# Table of Debye temperature and bulk modulus: crystals of space group Cm

We calculated the Debye temperature and bulk modulus of 14 crystals of space group Cm with MACE-MPA-0, using MACE 0.3.16. The results are collected in the table. The mean atomic mass is given by the formula of each crystal and was not computed. These calculations say nothing about whether all of the crystals can be made, and several of them exist only on paper.

```
crystal      elastic Debye temperature (K)  mean atomic mass (u)  bulk modulus (GPa)
Sc3AlO6                             573.38                  25.8              135.68
MgCuO2                              389.51                  30.0              120.69
B4SbAsP2                            536.33                  37.7              151.50
Zn3CuO4                             344.39                  40.5              123.39
Y2HfSiO7                            365.32                  45.1              105.92
HfTi2WO8                            373.93                  48.8              144.98
CoNiCu                              414.96                  60.4              164.92
Ga7InAs3P5                          346.95                  61.4               75.07
AlGaInAs3                           267.74                  72.7               61.54
Zn3CdHg2S6                          234.94                  75.2               57.05
InCoAgSe3                           167.32                  86.4               41.61
HfTa3NbC5                           348.09                  87.4              271.22
GeSnPb5C5                           241.60                 107.3               75.88
Pd3Rh3Bi5Sb                         197.42                 149.6               95.94
```

No crystal in the table exceeds the bulk modulus of HfTa3NbC5, which is 271.22 GPa, and none falls below that of InCoAgSe3, which is 41.61 GPa. On the whole, a higher bulk modulus goes together with a higher Debye temperature in this table. The tendency does not hold for HfTa3NbC5 and Sc3AlO6. With 271.22 GPa against 135.68 GPa, HfTa3NbC5 has the higher bulk modulus, but with 348.09 K against 573.38 K, its Debye temperature is lower. We also find the tendency broken for Pd3Rh3Bi5Sb relative to AlGaInAs3. Even though the bulk modulus of Pd3Rh3Bi5Sb is higher (95.94 GPa, against 61.54 GPa for AlGaInAs3), the computed Debye temperature of Pd3Rh3Bi5Sb, 197.42 K, is lower than the 267.74 K obtained for AlGaInAs3. If we separate the 3 crystals that contain hafnium from the rest, their mean bulk modulus is 174.04 GPa, against 100.30 GPa for the rest.